The table gives net spin moments per atom for 9 crystals that contain oxygen, calculated with PBE+rVV10L+U in VASP 6.6.1. Structures come from an earlier relaxation with PBEsol. Unlike the other columns, mean atomic mass is taken from the formula, not calculated.

| crystal | mean atomic mass (u) | net moment per atom (μB) |
|---|---|---|
| FeSbO3 (P4mm) | 45.1 | 1.00 |
| Cr2CuAgO4 (C2/m) | 42.4 | 0.75 |
| TaCrO4 (I4_1md) | 49.5 | 0.50 |
| NbCrO4 (I4_1md) | 34.8 | 0.50 |
| TaNbCr2O8 (Imm2) | 42.2 | 0.50 |
| MnNiO3 (R-3) | 32.3 | 0.20 |
| TiSbO3 (P4mm) | 43.5 | 0.18 |
| VPb2BiO6 (P4/mmm) | 77.0 | 0.10 |
| NiO (R-3m) | 37.3 | 0.00 |

FeSbO3 has the largest net spin moment per atom in the table, 1.00 μB. The smallest belongs to NiO, with 0.00 μB. In these data, net spin moment per atom does not follow mean atomic mass in any clear way.